Calculated minimum direct gap, electron affinity and ionisation energy for films with (100) faces

For 9 films with (100) faces, minimum direct gap, electron affinity and ionisation energy were computed at the AM05 level with SIESTA, as listed below. The crystal structures had been relaxed with PBE before these calculations.

| crystal | crystal structure | film | minimum direct gap (eV) | electron affinity (eV) | ionisation energy (eV) |
|---|---|---|---|---|---|
| Mg5TeSe3S(100) | Imm2 | 6.4 Å | 2.1 | 3.0 | 5.1 |
| ZnSiO3(100) | C2/m | 11.8 Å | 1.3 | 4.9 | 6.2 |
| CdHg4Se5(100) | I-4m2 | 8.9 Å | 0.9 | 4.6 | 5.5 |
| ZrO2(100) | I4_1/amd | 6.0 Å | 3.6 | 2.9 | 6.4 |
| LiBeAs(100) | P4/nmm | 11.3 Å | 1.8 | 2.9 | 4.1 |
| In5AsN4(100) | Imm2 | 5.5 Å | 0.6 | 4.3 | 4.7 |
| Zn4HgTeSe4(100) | Imm2 | 4.2 Å | 2.0 | 3.5 | 5.5 |
| Pb5SeS4(100) | Immm | 4.3 Å | 1.9 | 3.0 | 4.7 |
| MgZnO2(100) | C2/m | 12.9 Å | 2.4 | 2.6 | 4.9 |

The minimum direct gap ranges from 0.6 eV for In5AsN4(100) to 3.6 eV for ZrO2(100). Crystals with a larger electron affinity mostly have a smaller minimum direct gap.

Counterexample: Mg5TeSe3S(100), electron affinity 3.0 eV, minimum direct gap 2.1 eV, against LiBeAs(100), electron affinity 2.9 eV, minimum direct gap 1.8 eV. The electron affinity is larger for Mg5TeSe3S(100), the minimum direct gap larger. Another case is ZnSiO3(100) against In5AsN4(100). The electron affinity is 4.9 eV for ZnSiO3(100) and 4.3 eV for In5AsN4(100), so ZnSiO3(100) has the larger electron affinity. Its minimum direct gap, however, is larger, at 1.3 eV compared with 0.6 eV for In5AsN4(100). Averaged over the 3 crystals that contain oxygen, the minimum direct gap is 2.4 eV. The remaining entries average 1.6 eV.